Lattice parameter a, density and minimum optical phonon frequency of crystals of space group I-42m that contain sulfur

The table listed the lattice parameter a, density and minimum optical phonon frequency of 17 crystals of space group I-42m that contain sulfur, calculated with PET-OMAD-S in UPET.

| crystal | a (Å) | density (g/cm³) | min. optical phonon at Γ (cm⁻¹) |
|---|---|---|---|
| Hf3TiS8 | 6.085 | 5.940 | -54.2 |
| Au3PS4 | 5.539 | 7.629 | -33.0 |
| Au3AsS4 | 5.654 | 7.616 | -30.7 |
| Ag3AsS4 | 5.638 | 4.999 | 23.4 |
| Ag3PS4 | 5.560 | 4.812 | 29.1 |
| Cu2HgGeS4 | 5.450 | 5.646 | 42.1 |
| Cu2HgSiS4 | 5.400 | 5.360 | 42.9 |
| Hf3SnS8 | 6.127 | 6.281 | 58.7 |
| SrCu2SiS4 | 6.131 | 4.020 | 60.8 |
| VCu3S4 | 5.183 | 4.461 | 67.5 |
| GaInCu2S4 | 5.404 | 4.693 | 68.7 |
| TiZnCu2S4 | 5.298 | 4.172 | 68.7 |
| Cu2ZnSnS4 | 5.371 | 4.703 | 72.8 |
| MgZn2CdS4 | 5.516 | 3.853 | 72.9 |
| ZrZnCu2S4 | 5.424 | 4.434 | 75.9 |
| Zn2AlCuS4 | 5.308 | 3.894 | 86.0 |
| Li3PS4 | 5.491 | 1.956 | 97.0 |

A higher density mostly went together with a lower minimum optical phonon frequency. Compared with Ag3AsS4, Hf3SnS8 had a higher density, 6.281 g/cm³ against 4.999 g/cm³, but a higher minimum optical phonon frequency, 58.7 cm⁻¹ against 23.4 cm⁻¹, contrary to the tendency. Another exception was found for Cu2ZnSnS4 and SrCu2SiS4. Although Cu2ZnSnS4 had the higher density, at 4.703 g/cm³ compared with 4.020 g/cm³ for SrCu2SiS4, its minimum optical phonon frequency (72.8 cm⁻¹) was higher than that of SrCu2SiS4 (60.8 cm⁻¹). A mean minimum optical phonon frequency of 65.0 cm⁻¹ was found for the 9 crystals that contain copper, compared with 20.4 cm⁻¹ for the remainder.

The phonon frequencies in the table were recorded with imaginary values shown as negative ones. Any such value indicated that the structure was unstable in this form.